# Mean nearest-neighbour distances of crystals that contain iron

Values of mean nearest-neighbour distances for 13 crystals that contain iron are given below. They were computed with LAMMPS using EAM. Mean atomic mass is derived from the formula, not from the calculations.

```json
[
  {"crystal": "Fe2Ni3Au3", "structure": "P-4m2", "mean atomic mass (u)": 110, "mean nearest-neighbour distance (Å)": 2.6158},
  {"crystal": "FeNiPt2", "structure": "P2/m", "mean atomic mass (u)": 126, "mean nearest-neighbour distance (Å)": 2.5973},
  {"crystal": "Fe3Pd", "structure": "P-6m2", "mean atomic mass (u)": 68, "mean nearest-neighbour distance (Å)": 2.5700},
  {"crystal": "Fe6CoNi2Pd2Pt", "structure": "Cm", "mean atomic mass (u)": 77, "mean nearest-neighbour distance (Å)": 2.5389},
  {"crystal": "Fe3Co3Pd", "structure": "R3", "mean atomic mass (u)": 64, "mean nearest-neighbour distance (Å)": 2.5124},
  {"crystal": "FeCo2Ni2", "structure": "I4/mmm", "mean atomic mass (u)": 58, "mean nearest-neighbour distance (Å)": 2.4973},
  {"crystal": "Fe2W", "structure": "P6_3/mmc", "mean atomic mass (u)": 99, "mean nearest-neighbour distance (Å)": 2.4970},
  {"crystal": "Fe2CoPd2", "structure": "I4mm", "mean atomic mass (u)": 77, "mean nearest-neighbour distance (Å)": 2.4964},
  {"crystal": "Fe3Ni", "structure": "Fm-3m", "mean atomic mass (u)": 57, "mean nearest-neighbour distance (Å)": 2.4760},
  {"crystal": "Fe7Co", "structure": "Im-3m", "mean atomic mass (u)": 56, "mean nearest-neighbour distance (Å)": 2.4729},
  {"crystal": "Fe3Ni2", "structure": "R-3m", "mean atomic mass (u)": 57, "mean nearest-neighbour distance (Å)": 2.4642},
  {"crystal": "Fe5Co4Pd", "structure": "P4/m", "mean atomic mass (u)": 62, "mean nearest-neighbour distance (Å)": 2.4611},
  {"crystal": "Fe7Ni", "structure": "P4/mmm", "mean atomic mass (u)": 56, "mean nearest-neighbour distance (Å)": 2.4560}
]
```

A larger mean nearest-neighbour distance mostly goes with a higher mean atomic mass. Fe3Pd and Fe2W do not follow this tendency. The mean nearest-neighbour distance of Fe3Pd is larger (2.5700 Å vs. 2.4970 Å), yet its mean atomic mass is lower than that of Fe2W (68 u vs. 99 u). Among the crystals listed, mean nearest-neighbour distance is largest for Fe2Ni3Au3 and smallest for Fe7Ni, with 2.6158 Å and 2.4560 Å respectively. With mean nearest-neighbour distance values of 2.4973 Å and 2.4970 Å, FeCo2Ni2 and Fe2W are close in mean nearest-neighbour distance. Their mean atomic mass differs clearly: 58 u against 99 u.